Calculated mean nearest-neighbour distance and surface energy of films with (110) faces that contain titanium

The table lists the calculated mean nearest-neighbour distance and surface energy of 16 films with (110) faces that contain titanium. All values were obtained with PET-OMat-S in UPET 0.3.1.

| crystal | crystal structure | film | mean nearest-neighbour distance (Å) | surface energy (J/m²) |
|---|---|---|---|---|
| TiNi4Mo(110) | C2/m | 7.5 Å | 2.4648 | 2.571 |
| Ti3Co2NiSi3(110) | Amm2 | 5.2 Å | 2.3294 | 2.443 |
| TiRu2W(110) | P4/mmm | 12.5 Å | 2.6094 | 2.371 |
| TiAlRu2(110) | P4/mmm | 8.5 Å | 2.5902 | 2.346 |
| TiMoSi4(110) | F222 | 6.1 Å | 2.4450 | 2.339 |
| TiNbRu2(110) | Heusler | 6.6 Å | 2.6548 | 2.127 |
| Ti(110) | fcc | 5.7 Å | 2.7549 | 1.770 |
| HfTiNi2Sn2(110) | Pmn2_1 | 3.8 Å | 2.4400 | 1.726 |
| Ti2AlCu(110) | Pmmm | 6.9 Å | 2.6310 | 1.623 |
| TiCo2Sn(110) | Heusler | 6.4 Å | 2.5241 | 1.594 |
| Ti2ZnPd(110) | P4mm | 4.5 Å | 2.5987 | 1.465 |
| TiAg(110) | P4/nmm | 4.1 Å | 2.7489 | 1.426 |
| TiGa(110) | P4/mmm | 9.8 Å | 2.7863 | 1.380 |
| HfTiCN(110) | P4/mmm | 4.5 Å | 2.1071 | 1.379 |
| MgTiCu2(110) | P4/mmm | 6.6 Å | 2.5888 | 1.375 |
| Ti4CN3(110) | P4/mmm | 8.5 Å | 2.0623 | 1.162 |

In this set, the surface energy does not follow the mean nearest-neighbour distance in any clear way. The mean nearest-neighbour distance of TiRu2W(110), 2.6094 Å, is close to that of MgTiCu2(110), 2.5888 Å. Their surface energies differ clearly: 2.371 J/m² against 1.375 J/m². Of all entries, TiGa(110) has the largest mean nearest-neighbour distance (2.7863 Å) and Ti4CN3(110) the smallest mean nearest-neighbour distance (2.0623 Å).